Table of volume per atom and Young's modulus for crystals that contain iridium

This table covers 7 crystals that contain iridium. For each it gives volume per atom and Young's modulus, as calculated with SevenNet-0 using SevenNet 0.13.0.

\begin{tabular}{lrrr}
\hline
crystal & structure & volume per atom (Å³) & Young's modulus (GPa) \\
\hline
Co6PdIr3 & Pm & 12.6 & 185.6 \\
Co2RhIr & R-3m & 12.6 & 177.4 \\
TiIrRu2O8 & Pmmm & 10.9 & 173.8 \\
Co3IrSi3Ge & R3 & 12.0 & 163.4 \\
Al2CuIr & P3m1 & 14.4 & 93.4 \\
PtIrSi2 & P2\_1/m & 15.0 & 84.1 \\
Pt3IrSi3Ge & Pm & 15.6 & 75.8 \\
\hline
\end{tabular}

The volume per atom is largest for Pt3IrSi3Ge (15.6 Å³) and smallest for TiIrRu2O8 (10.9 Å³). Where the volume per atom is larger, the Young's modulus is mostly lower. One exception is Co6PdIr3 against TiIrRu2O8. Co6PdIr3 has the larger volume per atom (12.6 Å³ against 10.9 Å³), but its Young's modulus is higher: 185.6 GPa against 173.8 GPa.